Table of change in volume per atom, distance to the site's neighbours, maximum gap near the Fermi level and substitution energy: cadmium-doped crystals

Values: change in volume per atom, distance to the site's neighbours, maximum gap near the Fermi level and substitution energy of 17 cadmium-doped crystals, obtained from r2SCAN calculations run in the unnamed code.

| crystal | crystal structure | defect | change in volume (%) | mean distance to neighbours (Å) | max. gap near the Fermi level (eV) | substitution energy (eV) |
|---|---|---|---|---|---|---|
| GaInAs2 | R3m | Cd-doped, cell of 28 atoms | 1.1 | 2.64 | 0.24 | 0.9 |
| Cu2ZnSnS4 | I-4 | Cd-doped, cell of 32 atoms | 0.0 | 2.50 | 0.53 | 0.3 |
| In4CuAg3Te8 | P-4 | Cd-doped, cell of 32 atoms | -0.5 | 2.83 | 0.54 | 0.4 |
| NbAu3Te4 | P-43m | Cd-doped, cell of 32 atoms | 2.1 | 2.80 | 0.55 | 0.5 |
| ScN | rock salt | Cd-doped, cell of 54 atoms | 0.6 | 2.37 | 0.57 | 6.6 |
| PbTe | rock salt | Cd-doped, cell of 32 atoms | -1.1 | 3.14 | 0.72 | 0.4 |
| MgZn3Hg2S6 | Cm | Cd-doped, cell of 24 atoms | 2.2 | 2.51 | 1.43 | 0.4 |
| Ba2In2O5 | Ima2 | Cd-doped, cell of 36 atoms | 0.4 | 2.28 | 1.43 | 2.7 |
| PbTiO3 | P4mm | Cd-doped, cell of 40 atoms | 3.8 | 2.21 | 2.32 | 9.2 |
| ZnAlGaSe4 | I-4 | Cd-doped, cell of 35 atoms | 0.7 | 2.62 | 2.45 | 1.5 |
| Mg2ZnO3 | P-3m1 | Cd-doped, cell of 36 atoms | 2.2 | 2.22 | 2.52 | 1.1 |
| AlGa2InO6 | R3 | Cd-doped, cell of 40 atoms | 2.7 | 2.19 | 2.72 | 7.5 |
| Sc2O3 | C2/m | Cd-doped, cell of 45 atoms | 1.3 | 2.27 | 3.85 | 8.4 |
| YGaO3 | Pnma | Cd-doped, cell of 40 atoms | 2.8 | 2.17 | 3.97 | 4.6 |
| Y2O3 | P-3m1 | Cd-doped, cell of 45 atoms | 0.5 | 2.53 | 4.36 | 8.5 |
| Sc3GaO6 | R-3 | Cd-doped, cell of 40 atoms | 1.8 | 2.22 | 4.46 | 8.6 |
| SiO2 | P3_221 | Cd-doped, cell of 54 atoms | 2.5 | 2.06 | 5.13 | 11.4 |

The largest distance to the site's neighbours belongs to Cd-doped PbTe (3.14 Å), the smallest to Cd-doped SiO2 (2.06 Å). In most pairs of crystals, the one with the larger distance to the site's neighbours has the smaller change in volume per atom. The trend fails for Cd-doped NbAu3Te4 against Cd-doped Ba2In2O5. With the larger distance to the site's neighbours (2.80 Å against 2.28 Å), Cd-doped NbAu3Te4 has the larger change in volume per atom (2.1 % against 0.4 %). The same holds for Cd-doped GaInAs2 relative to Cd-doped Cu2ZnSnS4: with 2.64 Å against 2.50 Å, Cd-doped GaInAs2 has the larger distance to the site's neighbours, and its change in volume per atom is nevertheless larger, at 1.1 % against 0.0 %. The distance to the site's neighbours hardly separates Cd-doped PbTiO3 (2.21 Å) from Cd-doped Sc3GaO6 (2.22 Å), but the change in volume per atom does: 3.8 % against 1.8 %. For the 3 crystals that contain tellurium, the distance to the site's neighbours averages 2.92 Å. For the others it averages 2.34 Å. The energies given are those of neutral defects, taking atoms from or giving them to the pure elements.